**Formation energy and band gap in crystals of space group Cm, computed values**

Using GPAW 26.7.0 with r2SCAN, formation energy and band gap were calculated for 6 crystals of space group Cm. The table gives the results.

```
crystal          formation energy (eV/atom)  band gap (eV)
WMoSi2Ge2                            -0.170           0.00
Zn4Be2Cd3Hg3S12                      -0.737           1.21
Al8In2As5P5                          -0.621           1.48
Al5In2As6P                           -0.568           1.65
ZrHfN2O                              -2.389           2.19
Hf2TiGeO8                            -3.040           3.46
```

Sorting by formation energy puts the crystals roughly, but not strictly, in order of falling band gap. Not every pair fits. Al5In2As6P has -0.568 eV/atom for the formation energy and Zn4Be2Cd3Hg3S12 has -0.737 eV/atom, but the band gap of Al5In2As6P (1.65 eV) is larger than that of Zn4Be2Cd3Hg3S12 (1.21 eV). Of all entries, Hf2TiGeO8 has the largest band gap (3.46 eV) and WMoSi2Ge2 the smallest (0.00 eV).